Calculations with PBE in VASP supply the mean nearest-neighbour distance, effective electron mass and minimum direct gap of 9 crystals of space group P4/mmm, and these values make up the table below.

```
crystal     mean nearest-neighbour distance (Å)  electron mass (mₑ)  minimum direct gap (eV)
Ba3ZrHf2O9                                2.272                0.54                      3.5
RbLaZr2O6                                 2.248                0.60                      3.2
CsYZr2O6                                  2.231                0.53                      2.9
Ba3Hf2SnO9                                2.267                0.42                      2.6
Ca6AsPCl6                                 2.858                0.46                      1.8
Ca6BiPCl6                                 2.869                0.47                      1.7
HfGe2SnO6                                 2.196                0.30                      1.6
CsPbI2Cl                                  3.287                0.19                      1.6
CsScNb2O7                                 2.099                0.48                      1.5
```

In most cases, the crystals whose minimum direct gap is larger are also those whose effective electron mass is larger. Consider, as a counterexample, Ba3Hf2SnO9 and CsScNb2O7. The minimum direct gap is 2.6 eV for Ba3Hf2SnO9 and 1.5 eV for CsScNb2O7, whereas the effective electron mass is 0.42 mₑ and 0.48 mₑ, so the effective electron mass of Ba3Hf2SnO9 is smaller despite its larger minimum direct gap. The 3 crystals that contain zirconium have a mean minimum direct gap of 3.2 eV, the others one of 1.8 eV. Among these crystals, Ba3ZrHf2O9 has the largest minimum direct gap and CsScNb2O7 the smallest.